Table of density and mean nearest-neighbour distance: crystals that contain oxygen

The following 8 crystals that contain oxygen were calculated with PET-MAD-S 1.6 in UPET, and the table reports their density and mean nearest-neighbour distance. The mean atomic mass is not a calculated result but follows directly from the chemical formula.

```json
[
  {"crystal": "SiO2 (P6_222)", "density (g/cm³)": 2.4, "mean atomic mass (u)": 20, "mean nearest-neighbour distance (Å)": 1.61},
  {"crystal": "TiO2 (Pnma)", "density (g/cm³)": 2.8, "mean atomic mass (u)": 27, "mean nearest-neighbour distance (Å)": 1.82},
  {"crystal": "GaPO4 (C222_1)", "density (g/cm³)": 3.3, "mean atomic mass (u)": 27, "mean nearest-neighbour distance (Å)": 1.58},
  {"crystal": "VWO5 (I4mm)", "density (g/cm³)": 4.5, "mean atomic mass (u)": 45, "mean nearest-neighbour distance (Å)": 1.82},
  {"crystal": "SiGeO4 (C2/m)", "density (g/cm³)": 4.8, "mean atomic mass (u)": 27, "mean nearest-neighbour distance (Å)": 1.80},
  {"crystal": "TaAsO5 (Pnma)", "density (g/cm³)": 5.0, "mean atomic mass (u)": 48, "mean nearest-neighbour distance (Å)": 1.73},
  {"crystal": "Zr2SiPbO8 (I-4m2)", "density (g/cm³)": 6.1, "mean atomic mass (u)": 45, "mean nearest-neighbour distance (Å)": 1.88},
  {"crystal": "Ta2O5 (Pmm2)", "density (g/cm³)": 8.5, "mean atomic mass (u)": 63, "mean nearest-neighbour distance (Å)": 1.93}
]
```

In general, the density rises with the mean atomic mass, though not in every case. One departure concerns VWO5 and SiGeO4. The mean atomic mass is 45 u for VWO5 and 27 u for SiGeO4, while the density is 4.5 g/cm³ and 4.8 g/cm³ respectively, so the density of VWO5 is lower despite the higher mean atomic mass. Although the atoms of VWO5 are heavier, VWO5 is the less dense of the two because they take up more room, with a volume per atom of 16.47 Å³ against 9.42 Å³ for SiGeO4. Density is the mean atomic mass divided by the volume per atom, so the larger volume accounts for the difference. The highest density in the table belongs to Ta2O5 (8.5 g/cm³), and the lowest to SiO2 (2.4 g/cm³).